**Computed Fermi velocity and maximum atomic spin moment, crystals of space group P4/mmm**

Below are calculated values of Fermi velocity and maximum atomic spin moment for 13 crystals of space group P4/mmm. All calculations used PBE in GPAW. The crystal structures were relaxed beforehand with a different method, PBEsol.

<table>
<tr><th>crystal</th><th>mean Fermi velocity (×10⁵ m/s)</th><th>max. spin moment of an atom (μB)</th></tr>
<tr><td>CdFeO2</td><td>1.508</td><td>3.5</td></tr>
<tr><td>ScVZn2</td><td>2.083</td><td>1.3</td></tr>
<tr><td>Co2IrMo</td><td>2.879</td><td>0.3</td></tr>
<tr><td>VCrCN</td><td>2.885</td><td>1.3</td></tr>
<tr><td>CoSi2</td><td>3.082</td><td>0.2</td></tr>
<tr><td>Mn2ZnAl</td><td>3.812</td><td>2.5</td></tr>
<tr><td>Al2CoIr</td><td>4.219</td><td>0.3</td></tr>
<tr><td>NbZn2Fe</td><td>4.341</td><td>2.4</td></tr>
<tr><td>BaMnCu2</td><td>4.485</td><td>3.6</td></tr>
<tr><td>Zn2CoAu</td><td>4.561</td><td>0.2</td></tr>
<tr><td>BaMnPd2</td><td>4.629</td><td>3.9</td></tr>
<tr><td>NbCrN2</td><td>6.134</td><td>2.3</td></tr>
<tr><td>TaCrN2</td><td>6.392</td><td>2.3</td></tr>
</table>

In this table, the Fermi velocity and the maximum atomic spin moment show no clear relation. For the 3 crystals that contain chromium, the mean Fermi velocity is 5.137 ×10⁵ m/s, compared with 3.560 ×10⁵ m/s for the others. The Fermi velocity is highest for TaCrN2, at 6.392 ×10⁵ m/s, and lowest for CdFeO2, at 1.508 ×10⁵ m/s.